Calculated ionisation energy, electron affinity and band gap for films that contain oxygen

Below are the ionisation energy, electron affinity and band gap of 10 films that contain oxygen. The calculations used LDA as implemented in CP2K. These calculations start from structures relaxed with r2SCAN.

```
crystal,crystal structure,film,ionisation energy (eV),electron affinity (eV),band gap (eV)
LaVO4(110),I4_1/amd,7.9 Å,7.3,4.5,2.8
BSbO4(110),I4_1/amd,6.7 Å,8.3,6.9,1.4
ZnSnO3(0001),R-3,14.0 Å,7.2,5.5,1.7
La2SO2(10-11),P-3m1,9.3 Å,5.0,2.3,2.7
ZrO2(110),I4_1/amd,4.2 Å,5.6,3.0,2.7
MnSeO3(100),Pnma,6.0 Å,5.5,4.4,1.0
MgTiO3(0001),R-3,13.9 Å,6.0,2.5,3.5
GaAgO2(11-20),R-3m,7.5 Å,5.6,5.0,0.6
GeO2(001),rutile,7.2 Å,7.0,6.6,0.4
LaCuSO(100),P4/nmm,5.9 Å,3.8,2.9,0.9
```

There is a tendency for the electron affinity to be larger when the ionisation energy is higher. The tendency does not hold for MgTiO3(0001) and MnSeO3(100). Although MgTiO3(0001) has a higher ionisation energy (6.0 eV against 5.5 eV), its electron affinity of 2.5 eV is smaller than the 4.4 eV of MnSeO3(100). Of all entries, BSbO4(110) has the highest ionisation energy (8.3 eV) and LaCuSO(100) the lowest ionisation energy (3.8 eV).